**Table of defect formation energy and maximum shift of a host atom for point defects in crystals that contain oxygen**

For 18 point defects in crystals that contain oxygen I have put together the defect formation energy and maximum shift of a host atom below. None of these numbers are measured. They come from MACE-MPA-0 calculations run in MACE.

```
crystal,crystal structure,defect,defect formation energy (eV),max. shift of a host atom (Å)
HfGeO4,Cmmm,"Li interstitial, cell of 25 atoms",-0.957,0.24
RbKSn2O3,R-3m,"K-on-Rb antisite, +1% biaxial strain in the (0001) plane, cell of 28 atoms",-0.125,0.03
LiO,P6_3/mmc,"Li vacancy (site 2 of 2), cell of 31 atoms",-0.100,0.21
MgZnSn2O6,R3,"H interstitial, cell of 41 atoms",0.087,0.37
ScAlO3,R3c,"H interstitial, cell of 71 atoms",0.348,0.18
ScIn2Cu3O6,C2/m,"H interstitial, cell of 37 atoms",0.384,0.26
TiO2,Pbcn,"He interstitial, cell of 25 atoms",0.913,0.02
SiSn3O8,Cmmm,"O interstitial, cell of 25 atoms",2.245,0.89
ZnHgSeSO8,Pm,"O vacancy (site 3 of 6), cell of 23 atoms",2.498,0.32
Ba2ZnO3,C2/c,"Zn interstitial, cell of 25 atoms",3.292,0.43
ZrHfTiGeO8,I-4,"Cu interstitial, cell of 25 atoms",3.738,0.31
MgAl4CuO8,F-43m,"O vacancy (next to 3 Al and 1 Cu), cell of 27 atoms",4.336,0.21
Mg3ZnO4,Pm-3m,"Mg vacancy, cell of 31 atoms",6.105,0.12
LiTaO3,R3c,"O vacancy, cell of 39 atoms",6.297,0.23
ScZnInO4,Imma,"In vacancy, cell of 27 atoms",7.157,0.18
Ba2LaTaO6,C2/m,"Ta interstitial, cell of 31 atoms",7.194,0.62
TeSO6,R-3,"S vacancy, cell of 31 atoms",9.114,0.11
SnSiO4,P-42_1m,"Si vacancy, cell of 23 atoms",12.740,0.20
```

Knowing the maximum shift of a host atom of a crystal here tells you little about its defect formation energy. Of the crystals in the table, the O interstitial in SiSn3O8 has the largest maximum shift of a host atom (0.89 Å) and the He interstitial in TiO2 the smallest maximum shift of a host atom (0.02 Å). Each defect is neutral, and its energy is counted relative to the pure elements for any atoms added or removed.